What you see in the table are the minimum direct gaps of 12 crystals with the zinc-blende structure, calculated with B3LYP using PySCF 2.15.1. One thing to keep in mind is that the structures were relaxed with PBE before these calculations were done. Keep in mind that the mean atomic mass comes from the formula, not from the calculations.

| crystal | minimum direct gap (eV) | mean atomic mass (u) |
|---|---|---|
| ZnTe | 2.189 | 96 |
| CdSe | 1.556 | 96 |
| ZnSe | 2.395 | 72 |
| InN | 0.674 | 64 |
| SiGe | 2.649 | 50 |
| ZnS | 3.419 | 49 |
| GaN | 3.016 | 42 |
| ZnO | 2.365 | 41 |
| ScN | 4.080 | 29 |
| BP | 4.945 | 21 |
| AlN | 5.970 | 20 |
| SiC | 6.404 | 20 |

If you sort by minimum direct gap, the mean atomic mass tends to drop as you go along. It is a tendency, not a strict rule. Not every pair fits. For ZnTe the minimum direct gap is 2.189 eV and for InN it is 0.674 eV, so ZnTe is ahead there. Its mean atomic mass, however, is higher: 96 u for ZnTe, 64 u for InN. Take ZnSe and ZnO, with minimum direct gap values of 2.395 eV and 2.365 eV. Those are nearly the same, but the mean atomic mass comes out as 72 u for ZnSe and 41 u for ZnO.